Below you find the density of states near the Fermi level and formation energy of 9 crystals that contain sulfur. None of these values were measured. They were calculated with PBE+D3(BJ) in VASP.

```json
[
  {"crystal": "TaSbH2S6 (R3)", "DOS within 0.2 eV of the Fermi level (states/eV per atom)": 0.24, "formation energy (eV/atom)": -0.21},
  {"crystal": "Re2Te2SeS (P3m1)", "DOS within 0.2 eV of the Fermi level (states/eV per atom)": 0.78, "formation energy (eV/atom)": -0.01},
  {"crystal": "Pt3Se5S (P3m1)", "DOS within 0.2 eV of the Fermi level (states/eV per atom)": 0.22, "formation energy (eV/atom)": -0.39},
  {"crystal": "LuS (zinc blende)", "DOS within 0.2 eV of the Fermi level (states/eV per atom)": 0.48, "formation energy (eV/atom)": -1.58},
  {"crystal": "ZrHfNbS6 (Cm)", "DOS within 0.2 eV of the Fermi level (states/eV per atom)": 0.33, "formation energy (eV/atom)": -1.46},
  {"crystal": "NbPtS4 (P-3m1)", "DOS within 0.2 eV of the Fermi level (states/eV per atom)": 0.39, "formation energy (eV/atom)": -0.77},
  {"crystal": "Zr3Te5S (P3m1)", "DOS within 0.2 eV of the Fermi level (states/eV per atom)": 0.31, "formation energy (eV/atom)": -1.01},
  {"crystal": "NbMo2S6 (Cm)", "DOS within 0.2 eV of the Fermi level (states/eV per atom)": 0.37, "formation energy (eV/atom)": -1.06},
  {"crystal": "TaNbSe2S2 (P3m1)", "DOS within 0.2 eV of the Fermi level (states/eV per atom)": 0.83, "formation energy (eV/atom)": -0.99}
]
```

Sorting the crystals by formation energy does not sort them by density of states near the Fermi level. No clear link between the two appears here. Let us compare averages. The 3 crystals that contain selenium have a mean density of states near the Fermi level of 0.61 states/eV per atom. The rest have a mean density of states near the Fermi level of 0.35 states/eV per atom. The density of states near the Fermi level is highest for TaNbSe2S2. Its value is 0.83 states/eV per atom. The density of states near the Fermi level is lowest for Pt3Se5S. Its value is 0.22 states/eV per atom.